**A survey of density and lattice parameter a in crystals of space group F-43m that contain oxygen**

The table below lists the calculated density and lattice parameter a of 14 crystals of space group F-43m that contain oxygen, obtained with PBE in the unnamed code. The mean atomic mass is included for reference. It follows from the formula and is not an outcome of the calculations.

| crystal | density (g/cm³) | mean atomic mass (u) | a (Å) |
|---|---|---|---|
| KNaTaAsO6 | 6.00 | 41 | 7.7086 |
| TiSiO4 | 1.85 | 23 | 7.9455 |
| BaLiLuTeO6 | 7.17 | 54 | 7.9508 |
| SrCaNbFeO6 | 4.90 | 37 | 7.9638 |
| CaNbFePbO6 | 6.40 | 49 | 7.9948 |
| BaCaNbFeO6 | 5.37 | 42 | 8.0520 |
| BaHfTiSnO6 | 7.08 | 58 | 8.1556 |
| HfSiO4 | 3.19 | 45 | 8.2562 |
| ZrSiO4 | 2.14 | 31 | 8.2896 |
| CaLaAgTeO6 | 5.88 | 51 | 8.3237 |
| SrLaAgTeO6 | 6.32 | 56 | 8.3686 |
| BaNaSnBiO6 | 6.58 | 58 | 8.3843 |
| BaLaAgTeO6 | 6.71 | 61 | 8.4398 |
| Ag8SO3 | 6.36 | 79 | 9.9489 |

Among these crystals, Ag8SO3 has the largest lattice parameter a at 9.9489 Å, while KNaTaAsO6 has the smallest at 7.7086 Å. Looking down the table, the crystals with a larger lattice parameter a mostly show a higher mean atomic mass as well. ZrSiO4 does not fit this tendency: its lattice parameter a is larger than that of BaLiLuTeO6 (8.2896 Å against 7.9508 Å), yet its mean atomic mass is lower (31 u against 54 u). Down the group, the lattice parameter a increases step by step: CaLaAgTeO6 8.3237 Å, SrLaAgTeO6 8.3686 Å, BaLaAgTeO6 8.4398 Å.